The table collects WC results from Quantum ESPRESSO 7.5 for the Fermi velocities of 11 crystals that contain aluminium. The structures come from a prior relaxation with PBE. The calculations do not produce the mean atomic mass, which follows from the chemical formula.

| crystal | structure | mean atomic mass (u) | mean Fermi velocity (×10⁵ m/s) |
|---|---|---|---|
| Al2RhIr | P4/mmm | 87.3 | 4.5 |
| AlNiCuW | P4mm | 83.3 | 4.4 |
| Al2RhRu | P4/mmm | 64.5 | 5.7 |
| Al2RhMo | P4/mmm | 63.2 | 5.4 |
| NbAlNiCu | P4mm | 60.5 | 4.4 |
| Al2Sn | Immm | 57.6 | 13.9 |
| Al2CoRh | P4/mmm | 54.0 | 3.7 |
| Al2NiRh | P4/mmm | 53.9 | 5.0 |
| AlCo3 | P-6m2 | 50.9 | 3.0 |
| Al2NiCu | P4mm | 44.1 | 6.8 |
| Al2CoNi | P4/mmm | 42.9 | 4.4 |

The Fermi velocity and the mean atomic mass show no clear relation in this table. With 13.9 ×10⁵ m/s, Al2Sn tops the table in Fermi velocity, and AlCo3 comes last with 3.0 ×10⁵ m/s.